Computed maximum gap near the Fermi level, substitution energy and distance to the site's neighbours for bromine-doped crystals

For 7 bromine-doped crystals, the maximum gap near the Fermi level, substitution energy and distance to the site's neighbours have been calculated with r2SCAN, using VASP. The results are collected in the table below.

| crystal | crystal structure | defect | max. gap near the Fermi level (eV) | substitution energy (eV) | mean distance to neighbours (Å) |
|---|---|---|---|---|---|
| ZnS | wurtzite | Br-doped, cell of 36 atoms | 2.639 | 2.509 | 2.644 |
| CaCl2 | Pnnm | Br-doped, cell of 24 atoms | 5.750 | 0.474 | 2.870 |
| Cd3SeS2 | P3m1 | Br-doped, cell of 36 atoms | 1.213 | 0.772 | 2.887 |
| MgHgSe2 | P6_3mc | Br-doped, cell of 32 atoms | 0.465 | 0.374 | 2.951 |
| SrCl2 | fluorite | Br-doped, cell of 24 atoms | 5.801 | 0.535 | 3.092 |
| Ge2TeSe | R3m | Br-doped, cell of 28 atoms | 0.737 | 0.475 | 3.128 |
| TlCl | Cmcm | Br-doped, cell of 24 atoms | 2.780 | 0.216 | 3.256 |

For these crystals, maximum gap near the Fermi level and substitution energy appear to vary independently of each other.

The defects treated here are neutral. The energies correspond to atoms exchanged with the pure elements.